# Point defects in crystals that contain sulfur: distance to the site's neighbours, change in volume per atom and maximum gap near the Fermi level

This table holds calculated values of the distance to the site's neighbours, change in volume per atom and maximum gap near the Fermi level for 11 point defects in crystals that contain sulfur. The calculations were done in VASP 6.6.1 at the PBE+D3(BJ) level.

```
crystal,crystal structure,defect,mean distance to neighbours (Å),change in volume (%),max. gap near the Fermi level (eV)
GaIn3Se2S2,P3m1,"I-doped, cell of 32 atoms",2.8175,1.8,0.56
Mo2SeS3,Pmm2,"Te-doped, cell of 24 atoms",2.6882,1.8,0.72
Hf3Se2S4,Cm,"Bi-doped, cell of 27 atoms",3.0295,1.5,0.36
ZrS2,CdI2 type,"Bi-doped, cell of 27 atoms",2.7471,1.2,0.83
Sb4Se3S3,Pm,"Te-doped, cell of 40 atoms",2.9239,1.0,0.85
Al2SeS,R3m,"Pb-doped, cell of 28 atoms",2.7400,0.6,1.20
Mo2TeS3,P3m1,"Nb-doped, cell of 24 atoms",2.4523,0.4,0.24
In4Se3S,P3m1,"Ga-doped, cell of 32 atoms",2.5358,-1.1,0.38
SeS,P2,8.33% Sb,2.6210,-1.4,0.58
HfSnS4,P-3m1,"Ti-doped, cell of 24 atoms",2.4630,-1.9,0.58
In2SeS,P-6m2,25% Zn,2.4158,-5.5,0.46
```

There is a general tendency for the distance to the site's neighbours to be larger in crystals whose change in volume per atom is larger. An exception appears with Te-doped Mo2SeS3 and Te-doped Sb4Se3S3. The distance to the site's neighbours of Te-doped Mo2SeS3 is smaller (2.6882 Å, against 2.9239 Å for Te-doped Sb4Se3S3), even though Te-doped Mo2SeS3 has the larger change in volume per atom (1.8 %, against 1.0 %). Bi-doped Hf3Se2S4 has the largest distance to the site's neighbours of the table, 3.0295 Å. At the other end is In2SeS with 25% Zn, with 2.4158 Å.